**A comparison of band gap, volume per atom and density among crystals that contain oxygen**

Here we give the band gap, volume per atom and density for 13 crystals that contain oxygen. These are calculated values, obtained with r2SCAN-L in VASP 6.6.1.

```
crystal                    band gap (eV)  volume per atom (Å³)  density (g/cm³)
TiO2 (rutile)                       1.93                  10.5              4.2
CO2 (P4_12_12)                      6.83                   7.6              3.2
Ge3Se4O2 (P1)                       1.43                  23.4              4.5
Lu2Si2O7 (C2/m)                     4.91                  12.6              6.2
CoNiO2 (R-3m)                       0.00                   9.6              6.5
SiSn3O8 (P3)                        2.50                  21.4              3.3
SiO2 (P4_12_12)                     5.99                  13.9              2.4
ZrTiO2 (P321)                       0.00                  11.7              6.1
MgSnO3 (Cmcm)                       2.33                  10.9              5.8
TiSi3O8 (Cmmm)                      1.89                   8.5              4.2
BaWO3 (cubic perovskite)            0.00                  13.4              9.2
SrSnO3 (cubic perovskite)           1.67                  13.5              6.2
TaO (rock salt)                     0.00                  11.3             14.5
```

Sorting the table by band gap shows the density mostly decreasing as the band gap increases. Compare Lu2Si2O7 and TiSi3O8. The band gap of Lu2Si2O7 (4.91 eV) is larger than that of TiSi3O8 (1.89 eV), but the density of Lu2Si2O7 (6.2 g/cm³) is higher than that of TiSi3O8 (4.2 g/cm³).